Calculated formation energy, density and mean nearest-neighbour distance of crystals of space group Pm

Listed are 11 crystals of space group Pm and their formation energy, density and mean nearest-neighbour distance. The calculations used PBEsol and were carried out in CP2K 2026.2. The mean atomic mass is given for reference. It is derived from the formula, not computed.

| crystal | formation energy (eV/atom) | mean atomic mass (u) | density (g/cm³) | mean nearest-neighbour distance (Å) |
|---|---|---|---|---|
| Ta2WCN2 | -0.876 | 97.63 | 14.600 | 2.07 |
| HfTa3Si2Ge2 | -0.356 | 115.35 | 11.774 | 2.58 |
| Ni2Pt2Si3Ge | -0.566 | 83.05 | 9.958 | 2.34 |
| TiNiPt2Si4 | -0.587 | 76.13 | 8.741 | 2.40 |
| Zr3CoRuWSi3 | -0.813 | 77.97 | 8.288 | 2.53 |
| Ni6PtIrSi8 | -0.594 | 60.26 | 7.915 | 2.30 |
| Cd2Pb2TeSe2S | -0.447 | 119.60 | 7.370 | 2.81 |
| MgHg3S4 | -0.489 | 94.29 | 6.216 | 2.52 |
| ZrSiGe4Sn2 | 0.217 | 80.91 | 4.899 | 2.56 |
| SiC2N4 | 0.129 | 15.45 | 3.415 | 1.51 |
| K2Y2S3O | -2.150 | 46.02 | 3.258 | 2.63 |

No clear trend links the densities to the formation energies in these data.